# Crystals that contain titanium: density of states near the Fermi level and formation energy

Below are density of states near the Fermi level and formation energy of 13 crystals that contain titanium, calculated with PBE using CP2K 2026.2. The mean atomic mass is not a calculated result. It follows from the formula.

```
crystal	mean atomic mass (u)	DOS within 0.2 eV of the Fermi level (states/eV per atom)	formation energy (eV/atom)
Ca2TiTaO6 (P4/mmm)	40.5	0.221	-3.03
Cs2TiWCl6 (P-3m1)	71.0	0.270	-1.36
HfTiCN (R3m)	63.1	0.309	-1.45
ZrHf2Ti2N5 (I4/mmm)	61.4	0.379	-1.76
TiRuPb2O6 (P4/mmm)	65.9	0.399	-1.61
ZrTiSi2 (Cmmm)	48.8	0.556	-0.52
TiPtGe2 (Pmc2_1)	97.1	0.595	-0.44
TiCu (P4/nmm)	55.7	0.613	-0.14
Ti3AlB (Pm-3m)	36.3	0.616	-0.40
TiVSi2 (Cmmm)	38.7	0.645	-0.42
ZrTiPdSi3 (Amm2)	55.0	0.715	-0.53
TiAl3Ni2 (P-3m1)	41.0	0.832	-0.29
Ti3Pt (Pm-3n)	84.7	1.244	-0.66
```

At the top of the range in formation energy stands TiCu with -0.14 eV/atom. At the bottom stands Ca2TiTaO6 with -3.03 eV/atom. On the whole, formation energy follows density of states near the Fermi level: where the density of states near the Fermi level is higher, the formation energy tends to be higher. The trend does not hold for Ti3Pt and TiCu. Although the density of states near the Fermi level of Ti3Pt is higher (1.244 states/eV per atom versus 0.613 states/eV per atom), its formation energy is lower (-0.66 eV/atom versus -0.14 eV/atom).